## Computed shear modulus, elastic constant C11 and band gap for crystals that contain oxygen

Collected here are the shear modulus, elastic constant C11 and band gap of 7 crystals that contain oxygen. None of the values is taken from experiment, since each was obtained in a PBE calculation with the unnamed plane-wave code.

```
crystal                    shear modulus (GPa)  C11 (GPa)  band gap (eV)
CaLaTi2O6 (Fm-3m)                        91.99        333            0.0
AlGaO3 (cubic perovskite)                62.35        250            0.0
Ca4BiSbO (I4mm)                          29.39         94            0.9
LaTi2AuO6 (P4/mmm)                       62.12        307            1.0
Be3HgO4 (I-42m)                          75.32        251            1.6
Mg2TiSiO6 (R3)                           95.07        353            3.4
CsLiWO4 (F-43m)                          12.28         41            4.5
```

The values of band gap give no useful indication of the shear modulus within this set of crystals.